We calculated the bulk modulus and minimum optical phonon frequency of 18 crystals that contain sulfur with PET-OMat-S in UPET. The table gives the values. The mean atomic mass was derived from the formula of each crystal rather than calculated.

| crystal | structure | bulk modulus (GPa) | mean atomic mass (u) | min. optical phonon at Γ (cm⁻¹) |
|---|---|---|---|---|
| MgCdSnS3 | P3m1 | 64 | 58.6 | 60 |
| ZnCdSeS | P3m1 | 52 | 72.2 | 48 |
| Cd6Te5S | Cm | 37 | 112.0 | 29 |
| Pb5SeS4 | R-3m | 48 | 124.3 | 27 |
| Li2TiNiS4 | P2/m | 53 | 31.1 | -78 |
| ZnReS4 | P2/m | 97 | 63.3 | 75 |
| Na6SiS | P-6m2 | 19 | 24.8 | 61 |
| Sr4NbSbS8 | C2/m | 49 | 58.7 | -155 |
| Mg2Zn3SeS4 | R3m | 59 | 45.2 | 38 |
| Cs2BaZrS4 | P-3m1 | 26 | 77.8 | 27 |
| Mg3Zn2Se2S3 | Cm | 55 | 45.8 | 62 |
| CdS | wurtzite | 53 | 72.2 | 44 |
| Ga2CdS4 | spinel | 70 | 54.3 | 67 |
| MgCu4SeS4 | R3m | 72 | 48.6 | 28 |
| Mn3S4 | Fd-3m | 22 | 41.9 | 101 |
| Hg7SeS6 | Imm2 | 47 | 119.7 | 20 |
| NbInCS | R3m | 58 | 62.9 | 55 |
| AlBiS3 | P2_1/m | 41 | 66.4 | 42 |

Comparing the bulk modulus with the minimum optical phonon frequency gave no clear pattern for the crystals in the table. Although their bulk modulus was almost equal, at 52 GPa for ZnCdSeS and 53 GPa for Li2TiNiS4, the minimum optical phonon frequency differed clearly, with 48 cm⁻¹ for ZnCdSeS and -78 cm⁻¹ for Li2TiNiS4.

Negative entries in the phonon table stood for imaginary frequencies, and where they appeared, the structure was judged not to be stable in this form. It should be kept in mind that calculations of this kind do not establish that every crystal here can be made. Some are known only on paper.